For each of 9 crystals with the cubic Laves structure, the table gives minimum optical phonon frequency, maximum zone-centre phonon frequency without LO shift, lattice parameter a and density. These are vdW-DF-cx results obtained with SIESTA.

```json
[
  {"crystal": "NaAg2", "min. optical phonon at Γ (cm⁻¹)": 48, "max. phonon at Γ, no LO shift (cm⁻¹)": 233.3, "a (Å)": 7.892, "density (g/cm³)": 6.5},
  {"crystal": "HfTa2", "min. optical phonon at Γ (cm⁻¹)": 40, "max. phonon at Γ, no LO shift (cm⁻¹)": 237.9, "a (Å)": 7.768, "density (g/cm³)": 15.3},
  {"crystal": "ZrNi2", "min. optical phonon at Γ (cm⁻¹)": 86, "max. phonon at Γ, no LO shift (cm⁻¹)": 304.6, "a (Å)": 6.887, "density (g/cm³)": 8.5},
  {"crystal": "NaPt2", "min. optical phonon at Γ (cm⁻¹)": 75, "max. phonon at Γ, no LO shift (cm⁻¹)": 241.4, "a (Å)": 7.519, "density (g/cm³)": 12.9},
  {"crystal": "ZrTa2", "min. optical phonon at Γ (cm⁻¹)": 62, "max. phonon at Γ, no LO shift (cm⁻¹)": 226.4, "a (Å)": 7.804, "density (g/cm³)": 12.7},
  {"crystal": "NaAu2", "min. optical phonon at Γ (cm⁻¹)": 50, "max. phonon at Γ, no LO shift (cm⁻¹)": 223.8, "a (Å)": 7.878, "density (g/cm³)": 11.3},
  {"crystal": "HfHg2", "min. optical phonon at Γ (cm⁻¹)": -60, "max. phonon at Γ, no LO shift (cm⁻¹)": 250.1, "a (Å)": 7.893, "density (g/cm³)": 15.7},
  {"crystal": "SrLi2", "min. optical phonon at Γ (cm⁻¹)": 101, "max. phonon at Γ, no LO shift (cm⁻¹)": 277.2, "a (Å)": 9.146, "density (g/cm³)": 1.8},
  {"crystal": "HfZn2", "min. optical phonon at Γ (cm⁻¹)": 100, "max. phonon at Γ, no LO shift (cm⁻¹)": 289.5, "a (Å)": 7.226, "density (g/cm³)": 10.9}
]
```

Density and minimum optical phonon frequency tend to move in opposite directions: where density is higher, minimum optical phonon frequency is mostly lower. Against the tendency: density 12.9 g/cm³ for NaPt2 and 6.5 g/cm³ for NaAg2, minimum optical phonon frequency 75 cm⁻¹ and 48 cm⁻¹. The minimum optical phonon frequency of NaPt2 is thus higher despite its higher density. Density ranges from 1.8 g/cm³ for SrLi2 to 15.7 g/cm³ for HfHg2. The mean density is 14.0 g/cm³ among the 3 crystals that contain hafnium and 8.9 g/cm³ among the others.

A negative frequency in this table stands for an imaginary mode, which shows that the structure as given is not stable.